Covered here: 12 crystals of space group R-3m, each with its minimum optical phonon frequency, effective electron mass, maximum zone-centre phonon frequency without LO shift and minimum direct gap as calculated by HSE06 in the unnamed code.

| crystal | min. optical phonon at Γ (cm⁻¹) | electron mass (mₑ) | max. phonon at Γ, no LO shift (cm⁻¹) | minimum direct gap (eV) |
|---|---|---|---|---|
| Al4GaN5 | 140.2 | 0.411 | 868 | 5.735 |
| Ca3MgC4N8 | 111.9 | 0.588 | 2118 | 5.246 |
| Ca2AuBrO2 | 68.5 | 0.526 | 609 | 4.072 |
| LaCuO2 | 115.8 | 0.690 | 643 | 3.969 |
| GaCuO2 | 129.7 | 0.464 | 730 | 3.796 |
| GaAgO2 | 81.2 | 0.356 | 675 | 3.448 |
| CuBiO2 | -49.0 | 0.429 | 626 | 2.993 |
| MgSn3C4N8 | -168.3 | 0.550 | 1965 | 2.744 |
| Sc4GaN5 | 100.7 | 0.338 | 704 | 2.467 |
| KInSe2 | 88.3 | 0.162 | 193 | 2.176 |
| Ga4C3 | 101.5 | 0.216 | 702 | 2.131 |
| GaIn4N5 | 75.3 | 0.120 | 604 | 1.416 |

Across the table, minimum direct gap mostly increases along with effective electron mass, so a larger effective electron mass tends to mean a larger minimum direct gap. For MgSn3C4N8 (effective electron mass 0.550 mₑ, minimum direct gap 2.744 eV) and Al4GaN5 (effective electron mass 0.411 mₑ, minimum direct gap 5.735 eV), the tendency fails: the larger effective electron mass belongs to MgSn3C4N8, yet its minimum direct gap is smaller. Splitting the table, the 6 crystals that contain gallium average 0.318 mₑ in effective electron mass, while the others average 0.491 mₑ. At 0.690 mₑ, the effective electron mass of LaCuO2 is the largest listed. GaIn4N5 sits at the other end with 0.120 mₑ. Sign convention: a negative value in the phonon frequency column marks an imaginary mode, and such a mode means the structure is unstable in this form.